Here I have collected formation energy, volume per atom and density for 11 crystals of space group Cm. All values were calculated with PBEsol, using GPAW.

```
crystal,formation energy (eV/atom),volume per atom (Å³),density (g/cm³)
WSiGe,-0.22,14.17,11.11
Ta3NbAs4P4,-0.64,16.66,8.80
Hf4TeSe7,-1.26,25.28,7.63
Au5PS4Cl2,-0.05,22.07,7.62
Cu2GeTe3,-0.03,26.34,6.12
ZrSnPb2Se6,-0.55,31.14,5.86
GeSnS2,-0.37,21.31,4.98
Si3Ge4Sn3,0.08,24.94,4.87
Si3SnC4,0.69,11.89,4.38
Li4Sb3Br3,-0.84,27.89,3.77
AlInP2,-0.38,22.75,3.72
```

Volume per atom and density do not appear to be connected in any clear way here. Density is the mean atomic mass divided by the volume per atom. With the mass in u and the volume in Å³, multiplying by 1.6605 gives the density in g/cm³. WSiGe has the highest density here, at 11.11 g/cm³, and AlInP2 the lowest, at 3.72 g/cm³.